The table below lists the maximum atomic spin moment and density of states near the Fermi level of 8 point defects in crystals that contain phosphorus, as calculated with PBEsol in VASP 6.6.1.

```
crystal	crystal structure	defect	max. spin moment of an atom (μB)	DOS within 0.4 eV of the Fermi level (states/eV per atom)
Li2Fe2AsP	P4mm	Fe interstitial, cell of 25 atoms	2.545	0.59
V2PC	P6_3/mmc	6.25% Cr	0.483	0.50
CaCo2P2	I4/mmm	Ca vacancy, cell of 24 atoms	0.448	0.66
CsMn2P2	I4/mmm	K-doped, cell of 25 atoms	1.784	0.68
MnIrB2P2	P1	S-doped, cell of 36 atoms	2.247	0.38
Mn2PtRuP2	Pmn2_1	25% Co	3.048	0.52
LiFeP	P4/nmm	Fe-on-Li antisite, cell of 24 atoms	2.752	0.64
FeP	Pnma	N interstitial, cell of 33 atoms	0.475	0.46
```

The values of maximum atomic spin moment do not follow those of density of states near the Fermi level in any recognizable pattern here. Of the crystals in the table, Mn2PtRuP2 with 25% Co has the largest maximum atomic spin moment, at 3.048 μB, and the Ca vacancy in CaCo2P2 has the smallest, at 0.448 μB.